Calculations with r2SCAN in VASP gave the volume per atom and density of the 9 crystals that contain nitrogen in this table. Unlike the other columns, the mean atomic mass comes from the formula, not from the calculations.

```
crystal,volume per atom (Å³),density (g/cm³),mean atomic mass (u)
ScAl3In2N6 (P3m1),12.794,4.8,36.63
Li6I3N (I4/m),21.577,3.4,43.63
TiNb3C2N2 (P3m1),10.984,7.2,47.33
AlGaIn2N4 (Cmmm),11.165,7.1,47.80
YSc2In2N5 (I4/mmm),12.658,6.3,47.85
Zr3RuN4 (P-6m2),11.585,7.7,53.85
Ga4SbP2N (P-4m2),19.503,5.1,59.58
Zr3Hf2TaN6 (P3m1),11.605,10.7,74.64
Ta2NbN3 (P-6),11.443,12.0,82.80
```

As a tendency, the volume per atom is smaller where the density is higher. Zr3Hf2TaN6 breaks this tendency: its density is higher than that of AlGaIn2N4 (10.7 g/cm³ against 7.1 g/cm³), yet its volume per atom is larger (11.605 Å³ against 11.165 Å³). Why is Zr3Hf2TaN6 denser than AlGaIn2N4 despite its larger volume per atom? Its atoms are heavier on average, 74.64 u against 47.80 u, and density is mean atomic mass divided by volume per atom. Some of these crystals exist only on paper, and calculations like these do not show which can be made.